# Calculated band gap, static permittivity and refractive index of crystals that contain lithium

We calculated the band gap, static permittivity and refractive index of 7 crystals that contain lithium with PBEsol, using VASP 6.6.1, and list them in the following table. Unlike the calculated columns, the mean atomic mass comes from the formula.

| crystal | band gap (eV) | mean atomic mass (u) | static relative permittivity | long-wavelength refractive index |
|---|---|---|---|---|
| Li4PH (I4_1/a) | 1.075 | 9.96 | 19.6 | 2.60 |
| Li2NbAgS4 (P-42m) | 2.082 | 42.86 | 4.5 | 1.93 |
| NaLiC2 (Imm2) | 3.325 | 13.49 | 7.3 | 1.70 |
| LiNbO3 (C2/c) | 3.627 | 29.57 | 20.1 | 2.08 |
| Li2HSCl (Imma) | 3.715 | 16.48 | 5.0 | 1.66 |
| Li2ZrF6 (P-31m) | 6.815 | 24.34 | 9.3 | 1.54 |
| Li2HfF6 (P-31m) | 7.639 | 34.04 | 8.7 | 1.52 |

Of all entries, Li2HfF6 has the largest band gap, at 7.639 eV, and Li4PH the smallest band gap, at 1.075 eV. In most cases, the higher the refractive index, the smaller the band gap. LiNbO3 runs against this trend: its refractive index is higher than that of Li2NbAgS4 (2.08 against 1.93), yet its band gap is larger (3.627 eV against 2.082 eV).

Measured band gaps are usually larger than those obtained with PBEsol.